This section reports calculated values of the formation energy, volume per atom, density of states near the Fermi level and density for 18 crystals that contain silicon. All calculations were carried out in GPAW at the PBE level.

```
crystal        structure  formation energy (eV/atom)  volume per atom (Å³)  DOS within 0.2 eV of the Fermi level (states/eV per atom)  density (g/cm³)
Si3Ge                 C2                        0.17                 19.26                                                      0.101            3.381
MgZnSi             P-6m2                        0.02                 17.83                                                      0.261            3.656
YSi2                R-3m                       -0.58                 20.95                                                      0.438            3.832
TiVSi2            P2_1/m                       -0.57                 14.12                                                      0.690            4.557
TiCr2Si6            C222                       -0.37                 12.72                                                      0.573            4.648
SiSnSe4             Cmmm                       -0.08                 25.25                                                      0.296            5.071
NbV3SiC3            Immm                       -0.02                 11.16                                                      0.709            5.765
HfTi3Si3Ge            Pm                       -0.72                 15.89                                                      0.305            6.258
TiWSi4              F222                       -0.42                 13.93                                                      0.329            6.836
HfVSiC            P4/mmm                        0.17                 14.44                                                      0.696            7.750
TiNbW2Si4           Pmm2                       -0.24                 15.27                                                      0.463            8.438
VWSi2               Pmm2                       -0.18                 14.16                                                      0.659            8.530
GaAuSi      half-Heusler                        0.06                 19.09                                                      0.355            8.545
YRu2ReSi2           Cmmm                       -0.49                 16.42                                                      0.822            8.993
Hf3MoSi4              Pm                       -0.63                 16.53                                                      0.481            9.341
NiAu2PtSi4            Pm                       -0.22                 16.66                                                      0.292            9.472
WSi              WC type                       -0.07                 15.09                                                      0.328           11.663
Pt5IrSiGe2            Pm                       -0.37                 15.54                                                      0.426           15.918
```

For the rest of the table the mean formation energy is -0.17 eV/atom, whereas for the 5 crystals that contain titanium it is -0.46 eV/atom. Comparing the columns for formation energy and density of states near the Fermi level reveals no consistent trend.

Calculations of this kind do not show whether all of these crystals can be made. Some of them exist only on paper.